For 14 point defects in crystals that contain cadmium we ran r2SCAN calculations in the unnamed plane-wave code. The table shows the resulting maximum gap near the Fermi level and maximum atomic spin moment. Structure relaxation was done beforehand, using PBE.

```
crystal	crystal structure	defect	max. gap near the Fermi level (eV)	max. spin moment of an atom (μB)
MnCd2S3	P3m1	Se-doped, cell of 24 atoms	0.93	4.32
Li2Mn3CdO8	R-3m	Mn interstitial, cell of 29 atoms	0.45	4.13
CdSO4	Pmn2_1	Cu-doped, cell of 24 atoms	2.17	0.70
NbVZnCdO7	P1	Al-doped, cell of 44 atoms	2.31	0.68
Zn5CdO6	P3m1	Cu-doped, cell of 36 atoms	0.29	0.63
Zn3CdO4	Cm	Cd vacancy (site 2 of 2), cell of 31 atoms	0.82	0.41
MgZn4CdO6	Cm	Zn vacancy (site 1 of 4), cell of 35 atoms	1.37	0.28
Cd2SnO4	Pbam	Cd vacancy, cell of 27 atoms	0.73	0.28
MgZnCd2S2O2	Amm2	P-doped, cell of 32 atoms	1.00	0.25
ZnCdO2	P-4m2	Zn vacancy, cell of 31 atoms	0.60	0.23
CdSnF6	R-3	Ga-doped, +3% biaxial strain in the (0001) plane, cell of 32 atoms	4.46	0.15
GaInCdSe4	I-4	Pb-doped, cell of 35 atoms	0.56	0.14
Zn6CdO7	C2/m	Zn vacancy (site 2 of 3), cell of 41 atoms	1.14	0.13
MgZnCdO3	P3m1	Li-doped, cell of 24 atoms	1.74	0.13
```

We do not see any clear link between maximum gap near the Fermi level and maximum atomic spin moment for these crystals. The maximum gap near the Fermi level ranges from 0.29 eV for Cu-doped Zn5CdO6 up to 4.46 eV for Ga-doped CdSnF6.